**Computed band gap, mean nearest-neighbour distance and density of crystals of space group P312 that contain oxygen**

Listed here are 8 crystals of space group P312 that contain oxygen together with their band gap, mean nearest-neighbour distance and density, each obtained from a PBEsol calculation in VASP 6.6.1.

```
crystal    band gap (eV)  mean nearest-neighbour distance (Å)  density (g/cm³)
Hf6CO              0.000                                 2.23           13.260
InAg5SbO6          0.000                                 2.12            8.003
PbSbAsO6           1.967                                 1.96            6.713
Zr6CO              0.000                                 2.26            6.621
CaHfMoO6           2.663                                 1.99            5.752
Zr4Al2CO           0.000                                 2.44            5.676
ScAlCu2O4          2.183                                 1.88            4.860
TiSnO4             3.346                                 1.83            2.584
```

The band gap and the mean nearest-neighbour distance largely move against each other, and a smaller mean nearest-neighbour distance is found mostly among the crystals whose band gap is larger. Compare CaHfMoO6 with PbSbAsO6. The former has the larger band gap, 2.663 eV against 1.967 eV, but its mean nearest-neighbour distance is larger, 1.99 Å against 1.96 Å. No crystal here exceeds Zr4Al2CO in mean nearest-neighbour distance, and none falls below TiSnO4, whose value of 1.83 Å compares with 2.44 Å for Zr4Al2CO.